For 18 crystals that contain copper, we calculated the elastic constant C12, elastic constant C44, Young's modulus and elastic constant C11 with MACE-MPA-0 as implemented in MACE.

```
crystal        structure  C12 (GPa)  C44 (GPa)  Young's modulus (GPa)  C11 (GPa)
Fe6NiCu           P4/mmm      65.49      120.9                    134        273
TiAlCuIr           F-43m     188.13      103.1                    107        198
Al4CdCuO8          F-43m     141.87       97.8                    179        220
TiAlCuAg            P4mm      86.43       81.6                    130        172
Co2NiCu            P-6m2     161.97       62.5                    209        317
CoCuPd             P-3m1     123.55       57.2                    177        276
Al2Cu       antifluorite      68.29       56.2                    133        161
AlCuSn2O6             R3     151.79       54.5                    172        295
ScCu           CsCl type      53.73       45.0                    108        131
Ga3CuP2Se2         P-4m2      31.83       40.3                     83        121
CuAg                R-3m      81.18       31.7                     93        163
CuO          zinc blende     135.34       31.5                     33        138
Ga2InCuO4          P-6m2      87.69       31.1                    145        217
MnCu3Sb2            P4mm      37.96       26.1                     69        103
Li6CuCl8           Fm-3m      28.70       19.4                     30         38
CuAu5Sn6           P-3m1      68.64       18.3                     45         90
Rb4CuIrC4          P-3m1      15.90        4.9                     43         41
Cs3CuF5           P4/mbm      15.27        1.8                     15         34
```

In most cases, the crystals with the higher Young's modulus also have the higher elastic constant C11. A departure from this pattern appears for Al2Cu and TiAlCuIr. The Young's modulus is higher for Al2Cu (133 GPa) than for TiAlCuIr (107 GPa), yet the elastic constant C11 is lower for Al2Cu (161 GPa) than for TiAlCuIr (198 GPa). The mean Young's modulus is 144 GPa among the 5 crystals that contain aluminium and 91 GPa among the others. Across the table, the Young's modulus spans from 15 GPa for Cs3CuF5 up to 209 GPa for Co2NiCu.